The table below lists the maximum gap near the Fermi level and outward shift of the neighbours of 6 point defects in crystals that contain carbon. All values were calculated with PBEsol in Quantum ESPRESSO.

| crystal | crystal structure | defect | max. gap near the Fermi level (eV) | mean outward shift of neighbours (Å) |
|---|---|---|---|---|
| SiC | wurtzite | C-on-Si antisite, cell of 36 atoms | 2.1 | -0.214 |
| Si2CSO | Cc | O vacancy, cell of 29 atoms | 1.9 | -0.235 |
| GeC3 | P-4m2 | Ge vacancy, cell of 31 atoms | 1.4 | -0.239 |
| Si5SnC6 | P31m | C vacancy (site 2 of 3), cell of 35 atoms | 1.2 | 0.010 |
| MnCO3 | R-3c | Mn vacancy, cell of 39 atoms | 1.0 | 0.234 |
| In2CS | R3m | S-on-C antisite, cell of 28 atoms | 0.4 | 0.168 |

- On the whole, the outward shift of the neighbours decreased as the maximum gap near the Fermi level increased, so that crystals with a larger maximum gap near the Fermi level mostly had a smaller outward shift of the neighbours.
- This did not hold for the C-on-Si antisite in SiC and the Ge vacancy in GeC3. The maximum gap near the Fermi level of the C-on-Si antisite in SiC, 2.1 eV, exceeded that of the Ge vacancy in GeC3, 1.4 eV, but the outward shift of the neighbours of the C-on-Si antisite in SiC was larger, at -0.214 Å against -0.239 Å.
- Averaged over the 3 crystals that contain silicon, the maximum gap near the Fermi level was 1.7 eV, compared with 0.9 eV for the remaining crystals.
- The maximum gap near the Fermi level ranged from 0.4 eV for the S-on-C antisite in In2CS to 2.1 eV for the C-on-Si antisite in SiC.